Density and mean nearest-neighbour distance of crystals that contain germanium

Calculated density and mean nearest-neighbour distance for 7 crystals that contain germanium. Method: MACE-MPA-0+D3(BJ). Code: MACE 0.3.16.

| crystal | structure | density (g/cm³) | mean nearest-neighbour distance (Å) |
|---|---|---|---|
| Hg2GeSnAs2P2 | C2 | 6.66 | 2.4409 |
| GeO2 | Pbcn | 6.16 | 1.8888 |
| GeO2 | P6_222 | 3.51 | 1.7455 |
| GeO2 | Fd-3m | 2.73 | 1.7292 |
| ZrTiGe2O8 | P2 | 4.82 | 1.9181 |
| Zr2SiGeO8 | I-4 | 5.47 | 1.7979 |
| MgAg2GeS4 | I-42m | 4.13 | 2.3404 |

For density, Hg2GeSnAs2P2 is at the top with 6.66 g/cm³ and GeO2 (Fd-3m) at the bottom with 2.73 g/cm³. Most crystals here follow one pattern. The larger the mean nearest-neighbour distance, the higher the density. A few break it. Compare MgAg2GeS4 and GeO2 (Pbcn). MgAg2GeS4 has the larger mean nearest-neighbour distance, 2.3404 Å against 1.8888 Å. But its density is lower, 4.13 g/cm³ against 6.16 g/cm³.